Minimum direct gaps were calculated for 13 crystals that contain cadmium with HSE06 in VASP 6.6.1 and are collected below. Input structures: relaxed with r2SCAN. The mean atomic mass needs no calculation and is given from the formula.

| crystal | structure | minimum direct gap (eV) | mean atomic mass (u) |
|---|---|---|---|
| ZnCd2Hg3Te6 | P3m1 | 0.431 | 138.13 |
| CdHgTeS | Pmm2 | 0.570 | 118.16 |
| Cd3Te2Se | Imm2 | 1.367 | 111.90 |
| CdHgSnSe3 | P3m1 | 1.249 | 111.44 |
| ZnCd3Te2Se2 | P3m1 | 1.136 | 101.97 |
| Zn5CdTe6 | P31m | 2.075 | 100.41 |
| Cd3Se2S | Immm | 0.439 | 87.87 |
| Cd6SeS5 | P3m1 | 1.739 | 76.14 |
| AlGaCdSe4 | I-4 | 2.838 | 75.00 |
| CdS | rock salt | 2.724 | 72.23 |
| ZnIn4CdO8 | F-43m | 2.732 | 54.65 |
| MgCd3O4 | Cmmm | 1.289 | 53.19 |
| Mg2CdSeS2 | Cmc2_1 | 3.418 | 50.69 |

Crystals with a higher mean atomic mass mostly have a smaller minimum direct gap. Cd3Te2Se vs Cd3Se2S: the mean atomic mass of Cd3Te2Se is higher (111.90 u vs 87.87 u), its minimum direct gap larger (1.367 eV vs 0.439 eV). Contrary to the trend. The largest minimum direct gap belongs to Mg2CdSeS2 (3.418 eV) and the smallest to ZnCd2Hg3Te6 (0.431 eV).